Here we present mean nearest-neighbour distance and longitudinal speed of sound for 11 crystals of four elements, all calculated with PBE+D3(BJ) in SIESTA.

| crystal | structure | mean nearest-neighbour distance (Å) | longitudinal speed of sound (km/s) |
|---|---|---|---|
| MgZn3Cd2O6 | C2 | 2.02 | 5.3 |
| KSr2AsCl2 | P-6m2 | 3.11 | 3.9 |
| KSr2AsBr2 | P-6m2 | 3.18 | 3.5 |
| ZnCdHgS3 | P3m1 | 2.45 | 4.0 |
| Mg6SiGeSn | Imm2 | 2.76 | 6.1 |
| AlGaIn2O6 | P-6m2 | 1.98 | 6.7 |
| Ba2LaSbO6 | C2/m | 2.22 | 5.0 |
| Ba2InSbO6 | P4/mmm | 2.22 | 5.7 |
| ZnIn4HgS8 | F-43m | 2.51 | 4.3 |
| CsSnI2Cl | Pmmm | 3.19 | 2.7 |
| K2MgH2F2 | I4/mmm | 2.21 | 5.5 |

Crystals with a higher longitudinal speed of sound tend to have a smaller mean nearest-neighbour distance. The trend does not hold for Mg6SiGeSn and Ba2LaSbO6. Although Mg6SiGeSn has the higher longitudinal speed of sound (6.1 km/s versus 5.0 km/s), its mean nearest-neighbour distance of 2.76 Å is larger than the 2.22 Å of Ba2LaSbO6. The longitudinal speed of sound ranges from 2.7 km/s for CsSnI2Cl to 6.7 km/s for AlGaIn2O6.